## Calculated maximum atomic spin moment, volume per atom and formation energy of crystals that contain arsenic

Listed below are 16 crystals that contain arsenic with their maximum atomic spin moment, volume per atom and formation energy, calculated in VASP at the PBE level. PBE usually gives volumes slightly larger than measured, and so densities slightly too low.

```
crystal      structure  max. spin moment of an atom (μB)  volume per atom (Å³)  formation energy (eV/atom)
Mg6Ni16As7       Fm-3m                               0.0                 13.21                      -0.355
V6Ru16AsP6       Fm-3m                               0.0                 13.64                      -0.213
VAsP              Pnma                               0.0                 14.39                      -0.377
TaCo2As12         C2/c                               0.0                 18.55                      -0.167
TiCoAs            Pnma                               0.0                 13.59                      -0.792
Co3AsC            Cmcm                               0.0                 10.48                       0.005
FeRh3AsP2         Pnma                               0.0                 14.02                      -0.522
Ca2Co3As4       I4/mmm                               0.2                 17.44                      -0.577
Zr2CoAsP      P6_3/mmc                               0.5                 16.78                      -1.051
V5Pd9As7          Amm2                               1.7                 15.68                      -0.328
LaMn5As3          Cmcm                               2.2                 15.82                      -0.406
RbCaCr4As4      P4/mmm                               2.4                 21.74                      -0.320
Nb6CrAs4          C2/m                               2.5                 17.05                      -0.442
VCrAs2           P-3m1                               2.6                 16.16                      -0.302
BaFeAuAs2        I-4m2                               2.9                 23.09                      -0.481
Sr2MnGa3As4       P2/m                               3.7                 25.18                      -0.534
```

Of all entries, Sr2MnGa3As4 has the largest volume per atom (25.18 Å³) and Co3AsC the smallest volume per atom (10.48 Å³). Ordering the crystals by maximum atomic spin moment shows that the volume per atom is generally larger where the maximum atomic spin moment is larger. The tendency does not hold for V5Pd9As7 compared with TaCo2As12. Although the maximum atomic spin moment of V5Pd9As7 is larger, at 1.7 μB against 0.0 μB, its volume per atom of 15.68 Å³ is smaller than the 18.55 Å³ of TaCo2As12.